The table lists the minimum direct gaps of 7 crystals that contain strontium, which we calculate with PBE in CP2K. These calculations start from structures that we relax beforehand with PBEsol. The formula alone gives the mean atomic mass, so this column is not a calculated result.

| crystal | structure | minimum direct gap (eV) | mean atomic mass (u) |
|---|---|---|---|
| Sr2TiSnO6 | Pmm2 | 2.779 | 43.78 |
| Sr4ZrO6 | R-3c | 3.681 | 48.88 |
| BaSrZr2O6 | Fm-3m | 3.230 | 50.34 |
| SrSn2PbO6 | Fm-3m | 1.205 | 62.82 |
| SrCrO4 | P2_1/c | 2.719 | 33.94 |
| BaSr2Sn3O9 | P4/mmm | 1.750 | 54.18 |
| SrCd2As2 | P-3m1 | 0.242 | 92.46 |

The minimum direct gap ranges from 0.242 eV for SrCd2As2 to 3.681 eV for Sr4ZrO6. As a tendency, the table pairs a larger minimum direct gap with a lower mean atomic mass. Sr4ZrO6 and SrCrO4 go against this tendency: Sr4ZrO6 has the larger minimum direct gap (3.681 eV against 2.719 eV), yet its mean atomic mass is higher, 48.88 u against 33.94 u.